**Elastic constant C33, longitudinal speed of sound and Poisson's ratio in a set of crystals of two elements**

The table below lists the elastic constant C33, longitudinal speed of sound and Poisson's ratio of 18 crystals of two elements, all of which were calculated with MEAM in LAMMPS.

| crystal | C33 (GPa) | longitudinal speed of sound (km/s) | Poisson's ratio |
|---|---|---|---|
| Al3Co (P-6m2) | 132.4 | 6.397 | 0.3503 |
| ZrAg (P4/nmm) | 147.7 | 4.136 | 0.3716 |
| Cu4Pd (I4/m) | 193.7 | 4.720 | 0.3540 |
| FePd (NiAs type) | 206.4 | 4.913 | 0.3723 |
| Ti7V (P-6m2) | 209.8 | 6.011 | 0.3338 |
| AlNi (R-3m) | 217.8 | 6.302 | 0.3027 |
| AlPd8 (I4/mmm) | 228.9 | 4.722 | 0.3897 |
| Mn3Fe13 (P4/mmm) | 229.8 | 5.932 | 0.2866 |
| Cu3Pt2 (R-3m) | 235.6 | 4.285 | 0.3668 |
| V4Pd5 (I4/mmm) | 238.6 | 5.357 | 0.3717 |
| MnNi4 (I4/mmm) | 238.9 | 5.703 | 0.3066 |
| Fe7Ni2 (P-31m) | 283.1 | 5.484 | 0.3671 |
| CoCu (R-3m) | 286.7 | 5.718 | 0.3472 |
| NiPd (P-3m1) | 291.6 | 5.114 | 0.3437 |
| Ni2Pd (P-3m1) | 311.1 | 5.343 | 0.3293 |
| FeNi2 (I4/mmm) | 311.4 | 5.662 | 0.3260 |
| MnFe2 (CdI2 type) | 318.8 | 5.685 | 0.2767 |
| SiC (wurtzite) | 672.7 | 11.470 | 0.2382 |

At 0.3897, the Poisson's ratio of AlPd8 is the highest in the table, whereas SiC has the lowest Poisson's ratio, with 0.2382. Crystals with a higher longitudinal speed of sound tend to have a lower Poisson's ratio, although this is a general tendency and not a strict rule.

An example that breaks the trend is Al3Co, whose longitudinal speed of sound of 6.397 km/s is higher than the 5.685 km/s of MnFe2, but whose Poisson's ratio of 0.3503 is higher than the 0.2767 of MnFe2. This is not the only exception, as the values for V4Pd5 and Cu4Pd show too: at 5.357 km/s, the longitudinal speed of sound of V4Pd5 is higher than the 4.720 km/s of Cu4Pd, but the Poisson's ratio of V4Pd5, 0.3717, is higher than the 0.3540 of Cu4Pd. If the table is split into the 3 crystals that contain manganese and the others, the mean Poisson's ratio is 0.2900 for the first group and 0.3443 for the second. Although the longitudinal speed of sound of CoCu (5.718 km/s) is almost equal to that of MnFe2 (5.685 km/s), the two crystals differ clearly in Poisson's ratio, with 0.3472 and 0.2767.